For 6 crystals that contain tellurium, the density and band gap were obtained from PBE+D3(BJ) calculations carried out in CP2K, and the results are compiled below.

| crystal | structure | density (g/cm³) | band gap (eV) |
|---|---|---|---|
| SnTeS | P3m1 | 5.8 | 0.000 |
| CuTe | rock salt | 7.8 | 0.000 |
| ZnHgTeS | P-4m2 | 6.5 | 0.000 |
| Bi4Sb4Te3Se3S6 | Pm | 6.5 | 0.182 |
| Sr2TeSe | P4/mmm | 4.7 | 2.059 |
| MgTe | zinc blende | 3.7 | 2.247 |

- A mean band gap of 0.061 eV is found for the 3 crystals that contain sulfur, and of 1.435 eV for the others.
- As a general tendency, crystals whose band gap is larger have a lower density.
- This tendency is not followed by Bi4Sb4Te3Se3S6 and SnTeS. Although the band gap of Bi4Sb4Te3Se3S6 is larger (0.182 eV against 0.000 eV), its density of 6.5 g/cm³ is higher than the 5.8 g/cm³ of SnTeS.